Elastic constant C11 and longitudinal speed of sound across crystals that contain phosphorus

The rows hold 6 crystals that contain phosphorus. Their elastic constant C11 and longitudinal speed of sound are calculated values, obtained with PET-OMAD-S in UPET 0.3.1.

\begin{tabular}{lrrr}
\hline
crystal & structure & C11 (GPa) & longitudinal speed of sound (km/s) \\
\hline
AlIn3P4 & P-4m2 & 121 & 5.2 \\
Al5GaPN5 & P3m1 & 274 & 8.8 \\
NbVPC & R3m & 328 & 7.3 \\
GaIn5P6 & P31m & 110 & 4.8 \\
ZnSnP2 & I-42d & 100 & 5.1 \\
InP & wurtzite & 106 & 4.7 \\
\hline
\end{tabular}

Longitudinal speed of sound and elastic constant C11 go together, as a rule. A higher longitudinal speed of sound mostly comes with a higher elastic constant C11. Exceptions exist. Take Al5GaPN5: its longitudinal speed of sound, 8.8 km/s, is higher than that of NbVPC, 7.3 km/s. Yet its elastic constant C11, 274 GPa, is lower than that of NbVPC, 328 GPa. NbVPC has the highest elastic constant C11 in the table, 328 GPa. ZnSnP2 has the lowest elastic constant C11, 100 GPa.